Below, 20 crystals that contain sulfur are compared by their Debye temperature, elastic constant C13 and volume per atom. Every entry is a calculated result, obtained with PET-OMAD-S in UPET.

| crystal | structure | elastic Debye temperature (K) | C13 (GPa) | volume per atom (Å³) |
|---|---|---|---|---|
| Bi8Se3S | P3m1 | 135 | 38.0 | 29.737 |
| In3Te2S | P-3m1 | 181 | 39.8 | 26.581 |
| CsBiS2 | R-3m | 213 | 27.0 | 29.569 |
| MgCdSeS | P3m1 | 214 | 39.0 | 25.352 |
| In3SbS3 | R3c | 221 | 33.3 | 24.541 |
| Mg3Cd2Se2S3 | R3m | 232 | 37.6 | 24.773 |
| MgPb2SeS2 | P-3m1 | 243 | 44.0 | 23.657 |
| ZnCd2S3 | P3m1 | 249 | 44.6 | 22.834 |
| LiInS2 | I-42d | 251 | 33.9 | 22.401 |
| Zn4TeSe2S | P3m1 | 263 | 35.0 | 22.921 |
| Cd2SnS3 | P-3m1 | 268 | 54.2 | 20.951 |
| BeHgS2 | P-4m2 | 287 | 62.7 | 19.002 |
| Zn2CdS3 | I-4m2 | 297 | 59.3 | 20.934 |
| Ca2CdSnS4 | P4/mmm | 332 | 26.6 | 21.995 |
| AlInS3 | P6_3/mmc | 342 | 48.3 | 20.425 |
| Mg8Te3Se4S | R-3m | 343 | 35.8 | 21.934 |
| LiYS2 | R-3m | 371 | 25.1 | 19.590 |
| Hf2SN | P4/mmm | 378 | 62.0 | 14.062 |
| NaTiS2 | R-3m | 444 | 39.4 | 17.538 |
| Mg2ZnGeS4 | P4mm | 451 | 38.1 | 17.419 |

In general, the volume per atom falls as the Debye temperature rises, though not in every case. The tendency does not hold for Mg8Te3Se4S and BeHgS2. Of the two, Mg8Te3Se4S has the higher Debye temperature, at 343 K compared with 287 K. Its volume per atom, however, is larger: 21.934 Å³ compared with 19.002 Å³. Ca2CdSnS4 and Cd2SnS3 form a second exception. Ca2CdSnS4 has the higher Debye temperature of the two, at 332 K against 268 K. Its volume per atom, however, is larger than that of Cd2SnS3, at 21.995 Å³ against 20.951 Å³. The volume per atom ranges from 14.062 Å³ for Hf2SN to 29.737 Å³ for Bi8Se3S. The 6 crystals that contain selenium have a mean volume per atom of 24.729 Å³. For the others, the mean is 21.274 Å³.